For 11 crystals of space group P-62m that contain silicon I ran PBEsol calculations in VASP. The table gives the resulting lattice parameter c and density of states near the Fermi level.

<table>
<tr><th>crystal</th><th>c (Å)</th><th>DOS within 0.2 eV of the Fermi level (states/eV per atom)</th></tr>
<tr><td>Mo2Si</td><td>3.145</td><td>0.60</td></tr>
<tr><td>TiMoSi</td><td>3.246</td><td>0.93</td></tr>
<tr><td>NbCrSi</td><td>3.278</td><td>0.53</td></tr>
<tr><td>Ti2Si</td><td>3.416</td><td>0.57</td></tr>
<tr><td>NbMnSi</td><td>3.434</td><td>0.68</td></tr>
<tr><td>TiNbSi</td><td>3.525</td><td>0.83</td></tr>
<tr><td>ZrTiSi</td><td>3.663</td><td>0.67</td></tr>
<tr><td>Zr2Si</td><td>3.741</td><td>0.79</td></tr>
<tr><td>Sc2Si</td><td>3.833</td><td>1.33</td></tr>
<tr><td>HfRhSi</td><td>3.871</td><td>0.60</td></tr>
<tr><td>Zr3Cu4Si2</td><td>3.959</td><td>0.38</td></tr>
</table>

There is no obvious link between the lattice parameter c and the density of states near the Fermi level in these data. The density of states near the Fermi level is highest for Sc2Si, with 1.33 states/eV per atom, and lowest for Zr3Cu4Si2, with 0.38 states/eV per atom. Compare TiMoSi and NbCrSi: lattice parameter c 3.246 Å and 3.278 Å, nearly equal. Density of states near the Fermi level 0.93 states/eV per atom and 0.53 states/eV per atom, clearly apart.